# Calculated band gaps for crystals that contain strontium

Here we compare band gaps for 8 crystals that contain strontium. The values come from calculations with PBE0, run in the unnamed plane-wave code. All structures come from an earlier relaxation with PBEsol. Unlike the other values, the mean atomic mass is not computed. It is read off the formula.

```
crystal,structure,band gap (eV),mean atomic mass (u)
SrSc2ZrO6,R32,5.391,36
Sr2ZrTiO6,Amm2,5.168,41
BaSrTi2O6,Fm-3m,4.038,42
Sr4ZrHfTi2O12,Pmm2,5.131,45
Sr3Bi2O8,R-3m,3.398,62
Sr3Nb2O8,R-3m,6.613,44
BaSrTi2O6,P4/mmm,4.014,42
BaSrZr2O6,I-42m,5.850,50
```

No clear link between mean atomic mass and band gap appears here.